Effective electron mass, density and mean nearest-neighbour distance of crystals of four elements

Using MS1 in VASP 6.6.1, the effective electron mass, density and mean nearest-neighbour distance were calculated for 8 crystals of four elements, and the results are tabulated below. The mean atomic mass is not a calculated result but follows from the formula.

```
crystal,electron mass (mₑ),density (g/cm³),mean atomic mass (u),mean nearest-neighbour distance (Å)
Ca6SiSnO2 (Fm-3m),0.07,3.143,41.93,2.60
Cd2SiGeP4 (I-4),0.27,4.247,56.18,2.35
Be2SiSnAs4 (I-4),0.31,4.667,58.06,2.32
Al6SbAs3P2 (P3m1),0.41,3.381,47.53,2.45
Al3GaTe2S4 (Cm),0.43,3.371,53.41,2.35
AlGa3Te2S4 (Cm),0.45,3.888,61.96,2.35
La2TaNbS8 (C2),0.58,4.703,67.35,2.46
Zr2HfGeS8 (C222),0.58,3.900,57.50,2.45
```

A similar mean atomic mass does not mean a similar effective electron mass. For Be2SiSnAs4 and Zr2HfGeS8 the mean atomic mass is 58.06 u and 57.50 u, but the effective electron mass is 0.31 mₑ and 0.58 mₑ. Where the mean atomic mass is higher, the effective electron mass is mostly larger too. Cd2SiGeP4 and Al6SbAs3P2 run against this: Cd2SiGeP4 has the higher mean atomic mass (56.18 u against 47.53 u), yet its effective electron mass is smaller, 0.27 mₑ against 0.41 mₑ. Similarly, Be2SiSnAs4 has a higher mean atomic mass than Al3GaTe2S4, at 58.06 u compared with 53.41 u, while its effective electron mass is smaller, at 0.31 mₑ compared with 0.43 mₑ.